Below are the volume per atom and density of 11 crystals that contain boron. The values are results of LDA calculations carried out with VASP. The mean atomic mass depends only on the formula and is therefore not a calculated result.

```
crystal  structure  volume per atom (Å³)  density (g/cm³)  mean atomic mass (u)
SiB2      P6_3/mmc                   9.0              3.1                  16.6
BPO4           I-4                  10.2              2.9                  17.6
FeB4          Pnnm                   6.9              4.8                  19.8
BP        P6_3/mmc                  17.2              2.0                  20.9
SrB6         Pm-3m                  10.1              3.6                  21.8
ScB2        P6/mmm                   9.6              3.8                  22.2
TiBeB        P-6m2                   9.3              4.0                  22.6
TiMoB4      P6/mmm                   8.3              6.2                  31.2
YbB6         Pm-3m                   9.6              5.9                  34.0
WB2         I4/mmm                   9.2             12.4                  68.5
ReB2      P6_3/mmc                   8.9             12.9                  69.3
```

The largest volume per atom in the table is that of BP, 17.2 Å³, and the smallest is that of FeB4, 6.9 Å³. There is a tendency for the volume per atom to be smaller in crystals whose density is higher. One exception is YbB6. Its density is higher than that of SiB2 (5.9 g/cm³ against 3.1 g/cm³), but its volume per atom, 9.6 Å³, is larger than that of SiB2, 9.0 Å³. YbB6 takes up more volume per atom than SiB2, yet it has the higher density. The explanation is the mean atomic mass, which is 34.0 u for YbB6 and only 16.6 u for SiB2.